Formation energy, lattice parameter a and density: calculated values for crystals of space group P-6

Below are the formation energy, lattice parameter a and density of 7 crystals of space group P-6. Each value was computed with optB88-vdW in CP2K 2026.2.

```
crystal    formation energy (eV/atom)  a (Å)  density (g/cm³)
Ga2Pt6Ge                        -0.34   6.69            15.94
GaPt6SiGe                       -0.39   6.68            15.82
Pt6Si2Ge                        -0.41   6.61            15.60
Ta2NbN3                         -1.45   5.23            11.89
Ta2RuN3                         -0.68   5.19            12.15
TiTa2N3                         -1.60   5.18            11.21
Ta2VN3                          -1.37   5.12            11.66
```

The lattice parameter a is largest for Ga2Pt6Ge (6.69 Å) and smallest for Ta2VN3 (5.12 Å). Crystals with a larger lattice parameter a tend to have a higher density. Ta2NbN3 and Ta2RuN3 run against this tendency. Although the lattice parameter a of Ta2NbN3 is larger, 5.23 Å as against 5.19 Å, its density (11.89 g/cm³) is lower than that of Ta2RuN3 (12.15 g/cm³).